We calculated the volume per atom, band gap and formation energy for 16 crystals that contain gallium and collected the results in the table below. The method was PBE, and the program was the unnamed code. Note for beginners: the mean atomic mass was obtained from the chemical formula alone, not from the calculations. Calculations like these did not tell us whether all of these crystals can actually be made. Some of them exist only on paper.

| crystal | structure | mean atomic mass (u) | volume per atom (Å³) | band gap (eV) | formation energy (eV/atom) |
|---|---|---|---|---|---|
| KGaF4 | I-4m2 | 30.80 | 17.338 | 5.25 | -2.6650 |
| AlGaPN | P3m1 | 35.42 | 15.689 | 0.00 | -0.4172 |
| Ga2O3 | Cmcm | 37.49 | 9.662 | 1.23 | -1.5400 |
| Al2Ga2AsPN2 | P2 | 40.91 | 16.029 | 0.00 | -0.3867 |
| Ga4PN3 | P3m1 | 43.99 | 13.771 | 0.00 | -0.2488 |
| Al2GaInP4 | P-4m2 | 45.30 | 22.148 | 1.61 | -0.4718 |
| AlGa2InP4 | Pm | 50.64 | 22.202 | 1.07 | -0.4123 |
| Sr6GaN5 | P6_3/mcm | 55.46 | 21.232 | 0.31 | -0.5781 |
| AlGa3Co4 | Im-3m | 58.99 | 11.863 | 0.00 | -0.3404 |
| Ga3Fe3Co4Ni2 | P-3m1 | 60.82 | 11.838 | 0.00 | -0.2103 |
| Al3GaInAs5 | R3m | 64.01 | 24.689 | 0.33 | -0.3930 |
| Ga3Ge2 | R-3m | 70.89 | 19.211 | 0.00 | 0.1404 |
| GaAs | Pa-3 | 72.32 | 21.876 | 0.00 | -0.2063 |
| AlGaW2B2 | C2/m | 81.00 | 11.774 | 0.00 | -0.2180 |
| GaInSe3 | R3c | 84.29 | 24.517 | 0.00 | -0.4201 |
| Ga4Sb3As | Amm2 | 89.89 | 28.412 | 0.00 | -0.1883 |

Of all the crystals, Ga3Ge2 had the highest formation energy (0.1404 eV/atom), while KGaF4 had the lowest (-2.6650 eV/atom). The formation energy and the band gap tended to move in opposite directions. Crystals whose formation energy was higher mostly had a band gap that was smaller. The trend breaks for Al3GaInAs5 and GaInSe3. Although the formation energy of Al3GaInAs5 is higher (-0.3930 eV/atom, compared with -0.4201 eV/atom for GaInSe3), the band gap of Al3GaInAs5 is larger (0.33 eV, compared with 0.00 eV).